Lattice parameter a and Poisson's ratio in crystals of space group R3

Here are 14 crystals of space group R3, each with its lattice parameter a and Poisson's ratio as calculated by rigid-ion Morse. The calculations were run in LAMMPS 22 Jul 2025.

```
crystal        a (Å)  Poisson's ratio
MnCoSn2O6      5.290           0.2698
AlFe3O6        4.894           0.2866
Zn4SiGe3O12    4.944           0.2917
Mg2GeSnO6      5.134           0.2937
MgTi2CoO6      5.097           0.2970
MgZnGeSnO6     5.122           0.3017
Mg2SiGeO6      4.888           0.3022
TiCo2SnO6      5.197           0.3049
Mg2TiSiO6      4.964           0.3057
Zn2SiSnO6      5.024           0.3080
BaTiFe2O6      5.346           0.3106
Zn4Si3GeO12    4.895           0.3162
ScAlO3         5.035           0.3198
Zn4Si2GeSnO12  4.969           0.3250
```

Among these crystals, no consistent link between the Poisson's ratio and the lattice parameter a stands out. The largest lattice parameter a belongs to BaTiFe2O6 (5.346 Å), while Mg2SiGeO6 has the smallest (4.888 Å). On average, the lattice parameter a is 4.947 Å for the 6 crystals that contain silicon and 5.139 Å for the remaining ones.